In a series of SIESTA 5.4.2 calculations with optB88-vdW, the mean nearest-neighbour distance, lattice parameter c, density of states near the Fermi level and density were determined for 9 crystals of space group P6/mmm, and the table summarizes the outcome.

| crystal | mean nearest-neighbour distance (Å) | c (Å) | DOS within 0.2 eV of the Fermi level (states/eV per atom) | density (g/cm³) |
|---|---|---|---|---|
| LaIr3Pb2 | 2.88 | 4.379 | 0.560 | 14.2 |
| IrPb | 2.87 | 4.632 | 0.461 | 14.7 |
| MoGe | 2.69 | 4.355 | 0.628 | 7.5 |
| LaIr3Ge2 | 2.67 | 3.864 | 0.362 | 13.0 |
| LaIr3Si2 | 2.61 | 3.701 | 0.319 | 12.4 |
| CuGe | 2.61 | 4.410 | 0.420 | 6.7 |
| FeGe | 2.49 | 4.071 | 0.810 | 7.3 |
| NiGe | 2.48 | 3.990 | 0.733 | 7.4 |
| TaB2 | 2.01 | 3.351 | 0.344 | 12.1 |

As a rule, though not without exceptions, the crystals with a larger lattice parameter c are also those with a larger mean nearest-neighbour distance. One pair that departs from this trend is CuGe and MoGe. Although the lattice parameter c of CuGe is larger (4.410 Å compared with 4.355 Å), its mean nearest-neighbour distance of 2.61 Å is smaller than the 2.69 Å found for MoGe. The lattice parameter c of IrPb, 4.632 Å, is the largest in the set, whereas that of TaB2, 3.351 Å, is the smallest.